Here we collect the Fermi velocity, c-axis Drude plasma energy, density and volume per atom of 16 crystals that contain silver. Every value was calculated with r2SCAN, using the unnamed plane-wave code.

```
crystal  structure  mean Fermi velocity (×10⁵ m/s)  c-axis Drude plasma energy (eV)  density (g/cm³)  volume per atom (Å³)
TiAl2Ag      I-4m2                             4.1                            5.651             5.37                  16.2
Ti2AlAg       P3m1                             2.9                            0.869             5.70                  16.8
AlCu2Ag      P-6m2                             9.5                            7.704             6.78                  16.0
AlAg     NiAs type                             8.6                            6.774             6.79                  16.5
AlCu2Ag       P4mm                            11.4                            8.097             7.96                  13.7
AlCuAg2      I-4m2                            10.7                            7.667             8.41                  15.1
NiCu2Ag       P4mm                             5.5                            6.040             9.67                  12.6
Ag3Sn       I4/mmm                             9.6                            6.661             9.73                  18.9
AgRh3       P4/mmm                             4.1                            5.684            11.86                  14.6
Ag3Au       I4/mmm                            13.3                            8.601            12.47                  17.3
Ag3Pt       I4/mmm                            10.1                            6.586            12.93                  16.6
Ag2RhIr       P3m1                             4.1                            4.834            13.72                  15.5
Ag2Pt    CdI2 type                             9.4                            5.788            13.94                  16.3
Ta2AgRu     I4/mmm                             5.1                            5.433            14.55                  16.3
AgPt        P4/nmm                             4.5                            4.440            15.60                  16.1
AgPt2Ru       P3m1                             3.3                            3.824            16.23                  15.3
```

Of all the crystals in the table, Ag3Au has the highest c-axis Drude plasma energy at 8.601 eV, while Ti2AlAg has the lowest c-axis Drude plasma energy at 0.869 eV. On the whole, crystals with a higher c-axis Drude plasma energy also have a higher Fermi velocity, though not every pair follows this.

TiAl2Ag goes against this: its c-axis Drude plasma energy is higher than that of AgPt (5.651 eV against 4.440 eV), yet its Fermi velocity is lower (4.1 ×10⁵ m/s against 4.5 ×10⁵ m/s). AgRh3 and Ag2Pt are almost twins in c-axis Drude plasma energy (5.684 eV and 5.788 eV) but not in Fermi velocity, where they reach 4.1 ×10⁵ m/s and 9.4 ×10⁵ m/s. The 4 crystals that contain copper have a mean c-axis Drude plasma energy of 7.377 eV. The others average 5.429 eV.